Below are elastic constant C11 and effective hole mass for 17 crystals with the half-Heusler structure. All numbers come from PBEsol calculations run in VASP 6.6.1.

| crystal | C11 (GPa) | hole mass (mₑ) |
|---|---|---|
| ScAuSi | 165 | 0.358 |
| LiAlC | 369 | 0.424 |
| TiFeTe | 300 | 1.142 |
| HfNiGe | 275 | 0.531 |
| LuNiP | 223 | 0.230 |
| TiRhSb | 230 | 0.694 |
| TiIrAs | 251 | 0.419 |
| TaAlPt | 276 | 0.202 |
| ZrIrSb | 259 | 0.361 |
| TaGaPt | 262 | 0.250 |
| NbRhSi | 283 | 0.389 |
| HfPdSi | 220 | 0.533 |
| CsRbO | 65 | 2.331 |
| HfGaAu | 188 | 0.738 |
| HfPtGe | 229 | 0.326 |
| ScNiAs | 222 | 0.307 |
| ZrRuTe | 249 | 0.700 |

Here the elastic constant C11 gives no useful hint about the effective hole mass. Of all entries, LiAlC has the highest elastic constant C11 (369 GPa) and CsRbO the lowest (65 GPa).